**The change in volume per atom and density of states near the Fermi level of point defects in crystals that contain hafnium, as calculated**

Below, the change in volume per atom and density of states near the Fermi level are listed for 13 point defects in crystals that contain hafnium. These values were obtained from calculations with PBEsol in VASP.

| crystal | crystal structure | defect | change in volume (%) | DOS within 0.4 eV of the Fermi level (states/eV per atom) |
|---|---|---|---|---|
| La2Hf3CN4 | R-3m | 25% O | -0.53 | 0.261 |
| ZrHfN2 | P4/nmm | 25% Sn | 8.05 | 0.274 |
| Zr2HfCN2 | P3m1 | 12.5% S | 3.78 | 0.277 |
| HfAl3 | I4/mmm | Mo-doped, cell of 32 atoms | -1.53 | 0.332 |
| Zr2Hf2TiN5 | R-3m | 20% B | 4.03 | 0.405 |
| Hf2PtIrSi2 | Pmc2_1 | Cu-doped, cell of 24 atoms | -0.64 | 0.429 |
| HfTiN | Cmmm | Zr-doped, cell of 24 atoms | 0.33 | 0.482 |
| Hf2Ag | I4/mmm | 5.56% Sc | 0.03 | 0.491 |
| Hf4N3 | I4/mmm | 25% Bi | 10.36 | 0.543 |
| Hf6NiSb2 | P-62m | 25% Bi | 0.96 | 0.627 |
| Hf8Al3Ge | P422 | In-doped, cell of 24 atoms | 1.34 | 0.822 |
| ZrHf2Al | Pmm2 | 12.5% Ti | 0.27 | 0.950 |
| ZrHf | WC type | Ta-doped, cell of 36 atoms | -0.57 | 1.014 |

Within this table, the change in volume per atom gives no clear indication of the density of states near the Fermi level. A mean change in volume per atom of 4.34 % is found for the 6 crystals that contain nitrogen, compared with -0.02 % for the rest.